### Crystals of space group P-1 that contain oxygen, bulk modulus, lattice parameter b, shear modulus and lattice parameter a

11 crystals of space group P-1 that contain oxygen, bulk modulus, lattice parameter b, shear modulus and lattice parameter a. All values calculated with rigid-ion Morse in LAMMPS 22 Jul 2025.

\begin{tabular}{lrrrr}
\hline
crystal & bulk modulus (GPa) & b (Å) & shear modulus (GPa) & a (Å) \\
\hline
Al2SiO5 & 205.7 & 7.11 & 114 & 5.543 \\
BaGe2O5 & 100.1 & 5.83 & 62 & 5.518 \\
Li2TiCoO4 & 132.3 & 5.96 & 69 & 5.157 \\
ZnGe2O5 & 106.4 & 5.46 & 70 & 5.148 \\
MgGe2O5 & 93.5 & 5.51 & 63 & 5.129 \\
ZrSiGeSnO8 & 255.4 & 5.39 & 131 & 4.622 \\
TiSiSn2O8 & 235.7 & 5.44 & 124 & 4.611 \\
Ti2GeSnO8 & 236.6 & 5.47 & 134 & 4.583 \\
SiGeSn2O8 & 246.8 & 5.38 & 132 & 4.580 \\
ZrSi2GeO8 & 284.0 & 5.34 & 138 & 4.459 \\
Si2GeSnO8 & 273.9 & 5.30 & 138 & 4.433 \\
\hline
\end{tabular}

- The table shows a tendency toward a larger lattice parameter b in crystals with a larger lattice parameter a.
- Against the tendency: lattice parameter a 4.622 Å for ZrSiGeSnO8 and 4.583 Å for Ti2GeSnO8, lattice parameter b 5.39 Å and 5.47 Å. The lattice parameter b of ZrSiGeSnO8 is thus smaller despite its larger lattice parameter a.
- The mean lattice parameter a is 4.566 Å among the 5 crystals that contain tin and 5.159 Å among the others.